### Young's modulus, formation energy and elastic constant C44 computed for crystals that contain silicon

For 15 crystals that contain silicon I have put together the Young's modulus, formation energy and elastic constant C44 below. None of these numbers are measured. They come from PBEsol calculations run in the unnamed plane-wave code. Unlike the other columns, the mean atomic mass is simply worked out from the formula and is not a computed result.

| crystal | structure | Young's modulus (GPa) | formation energy (eV/atom) | C44 (GPa) | mean atomic mass (u) |
|---|---|---|---|---|---|
| TaSiC2 | R-3m | 455.74 | 0.0567 | 140.26 | 58.3 |
| W3Si4 | I4/mmm | 452.04 | -0.3941 | 223.08 | 94.8 |
| TaSiP | P4/nmm | 280.71 | -0.7205 | 79.85 | 80.0 |
| Mg4TiSiO8 | F-43m | 234.81 | -2.8823 | 100.96 | 21.5 |
| ZrCu2Si2 | I4/mmm | 195.75 | -0.5458 | 78.60 | 54.9 |
| ZrHfSiB | P4/mmm | 186.12 | -0.4130 | 41.27 | 77.2 |
| Si14SnC | P-42m | 143.29 | 0.1018 | 71.13 | 32.7 |
| HfNbSi | P3m1 | 113.49 | -0.1739 | 66.59 | 99.8 |
| Si11Pb | P3m1 | 106.90 | 0.1246 | 37.05 | 43.0 |
| Ca6SiGeN2 | Fm-3m | 101.16 | -0.7509 | 44.38 | 36.9 |
| Zn3CdSiSnO8 | R3m | 82.31 | -1.6312 | 31.54 | 41.7 |
| SnSiO4 | P-3m1 | 68.84 | -1.8713 | 14.12 | 35.1 |
| AuSi | NiAs type | 60.03 | 0.0820 | 12.87 | 112.5 |
| SrCu2SiS4 | I-42m | 58.71 | -0.9251 | 25.99 | 46.4 |
| Tl2HgSiTe4 | I-42m | 29.76 | -0.1791 | 11.39 | 143.5 |

- W3Si4 has the highest elastic constant C44 in the table, at 223.08 GPa. The lowest elastic constant C44 belongs to Tl2HgSiTe4, at 11.39 GPa.
- On the whole, the elastic constant C44 goes up with the Young's modulus: where the Young's modulus is higher, the elastic constant C44 is mostly higher too.
- Compare ZrHfSiB with HfNbSi: the Young's modulus is 186.12 GPa for ZrHfSiB and 113.49 GPa for HfNbSi, so ZrHfSiB has the higher Young's modulus. Even so, its elastic constant C44 of 41.27 GPa is lower than the 66.59 GPa of HfNbSi.